For 14 crystals of three elements, the mean nearest-neighbour distance and formation energy were calculated with MACE-MPA-0 using MACE 0.3.16, and the results are collected in the following table. The column for the mean atomic mass requires no calculation, as its values are determined by the chemical formula alone.

| crystal | structure | mean atomic mass (u) | mean nearest-neighbour distance (Å) | formation energy (eV/atom) |
|---|---|---|---|---|
| LaTiGe3 | P6_3/mmc | 80.9 | 2.7272 | -0.730 |
| CoRe6Mo | P-6m2 | 159.0 | 2.7048 | 0.048 |
| MgZn2Se3 | Immm | 65.3 | 2.6803 | -0.690 |
| LiTiPt2 | Heusler | 111.2 | 2.6651 | -0.835 |
| Mg3Hg2Se5 | I-4m2 | 86.9 | 2.6342 | -0.830 |
| HfPd4Si | Pmmn | 105.4 | 2.5439 | -0.654 |
| LaNbS4 | C2/c | 60.0 | 2.4458 | -1.353 |
| Zn4BeSe5 | I-4 | 66.5 | 2.3731 | -0.735 |
| Rb2Hf2O5 | P4/mmm | 67.5 | 2.2418 | -2.907 |
| CeScO3 | P3m1 | 46.6 | 2.1887 | -3.456 |
| Sr2SnO4 | Cmce | 51.1 | 2.1807 | -2.540 |
| LaAlO3 | C2/m | 42.8 | 1.9928 | -3.099 |
| LuNbO4 | I4_1/a | 55.3 | 1.9687 | -3.293 |
| NbAlO4 | Pmma | 30.6 | 1.9160 | -2.789 |

In these crystals, a larger mean nearest-neighbour distance generally goes along with a higher mean atomic mass. Comparing LaTiGe3 with LiTiPt2 shows a departure from the tendency: LaTiGe3 has the larger mean nearest-neighbour distance (2.7272 Å versus 2.6651 Å) but the lower mean atomic mass (80.9 u versus 111.2 u).